A table of formation energy and mean nearest-neighbour distance for crystals of space group Pmm2

Here are the formation energy and mean nearest-neighbour distance I calculated for 9 crystals of space group Pmm2, using LDA as implemented in Quantum ESPRESSO. The mean atomic mass follows from the formula of each crystal and is not one of the calculated results.

| crystal | formation energy (eV/atom) | mean nearest-neighbour distance (Å) | mean atomic mass (u) |
|---|---|---|---|
| Al2B2PN3 | −0.8453 | 1.726 | 19 |
| BaSrHfTiO6 | −3.6406 | 2.094 | 55 |
| TiMoN2 | −1.5193 | 2.116 | 43 |
| ZrTiMo2N4 | −1.3275 | 2.126 | 48 |
| TaNb2VN4 | −1.5498 | 2.141 | 59 |
| YSc2InN4 | −1.6403 | 2.238 | 44 |
| AlGa3SbP3 | −0.3182 | 2.384 | 56 |
| Zr3TiSe8 | −1.0301 | 2.615 | 79 |
| In6Sb2As3P | −0.1364 | 2.642 | 99 |

The mean atomic mass follows the mean nearest-neighbour distance fairly well, in the sense that crystals whose mean nearest-neighbour distance is larger mostly have a higher mean atomic mass too. YSc2InN4 and BaSrHfTiO6 go against the trend. With a mean nearest-neighbour distance of 2.238 Å, YSc2InN4 lies above BaSrHfTiO6 at 2.094 Å, while its mean atomic mass is lower, at 44 u against 55 u. No crystal in the table has a mean nearest-neighbour distance above that of In6Sb2As3P, which is 2.642 Å, or below that of Al2B2PN3, which is 1.726 Å.